Crystals of space group P4/mmm, calculated net spin moment per atom and degree of spin polarisation near the Fermi level

Calculated values of net spin moment per atom and degree of spin polarisation near the Fermi level for 8 crystals of space group P4/mmm follow. Method: WC. Program: GPAW 26.7.0. Structures had been relaxed with r2SCAN before these calculations.

| crystal | net moment per atom (μB) | degree of spin polarisation (%) |
|---|---|---|
| Ba2NbFeO6 | 0.41 | 44.6 |
| NbFePb2O6 | 0.39 | 43.4 |
| SrYFe2O5 | 0.80 | 41.4 |
| SrLuFe2O5 | 0.79 | 40.4 |
| La2AlFeO6 | 0.40 | 38.5 |
| Sr2TaRuO6 | 0.10 | 25.8 |
| Al4CoPtRh2 | 0.07 | 17.9 |
| SrCaRu2O6 | 0.35 | 3.8 |

The degree of spin polarisation near the Fermi level is highest for Ba2NbFeO6 and lowest for SrCaRu2O6, at 44.6 % and 3.8 %. As a rule, the degree of spin polarisation near the Fermi level is higher where the net spin moment per atom is larger. Against this, SrYFe2O5 has a larger net spin moment per atom than Ba2NbFeO6 (0.80 μB against 0.41 μB) but a lower degree of spin polarisation near the Fermi level (41.4 % against 44.6 %).